## Results for Young's modulus, mean nearest-neighbour distance and Poisson's ratio of crystals that contain indium

The Young's modulus, mean nearest-neighbour distance and Poisson's ratio of 13 crystals that contain indium have been calculated with SevenNet-0, using SevenNet 0.13.0. The results are collected in the following table.

| crystal | structure | Young's modulus (GPa) | mean nearest-neighbour distance (Å) | Poisson's ratio |
|---|---|---|---|---|
| InFeO3 | R-3 | 162.7 | 2.038 | 0.3385 |
| AlIn3O6 | R-3 | 158.0 | 2.052 | 0.3393 |
| InAuO3 | C2/c | 83.7 | 2.066 | 0.2936 |
| ScInN2 | P3m1 | 117.3 | 2.128 | 0.3555 |
| In2O3 | R-3 | 132.2 | 2.152 | 0.3111 |
| GaInAsN | R3m | 23.9 | 2.265 | 0.4427 |
| Ga3InAs2P2 | Fmm2 | 73.0 | 2.439 | 0.3122 |
| AlInS3 | R-3 | 45.8 | 2.445 | 0.3933 |
| AlIn3P4 | P-43m | 73.9 | 2.471 | 0.2968 |
| Ga2InSb3 | Cm | 36.2 | 2.728 | 0.3399 |
| InCuAgIr | Pmmm | 82.1 | 2.765 | 0.3981 |
| Y3InP4 | Pm-3m | 108.9 | 2.838 | 0.2953 |
| Li3In | Cu3Au type | 22.2 | 2.975 | 0.3450 |

A tendency is seen for the Young's modulus to fall as the mean nearest-neighbour distance rises: a larger mean nearest-neighbour distance mostly goes with a lower Young's modulus. One exception is given by Y3InP4, whose mean nearest-neighbour distance (2.838 Å) is larger than that of GaInAsN (2.265 Å) while its Young's modulus (108.9 GPa) is higher than that of GaInAsN (23.9 GPa). The mean nearest-neighbour distance is nearly the same for InFeO3 (2.038 Å) and InAuO3 (2.066 Å), but the Young's modulus differs clearly: 162.7 GPa against 83.7 GPa.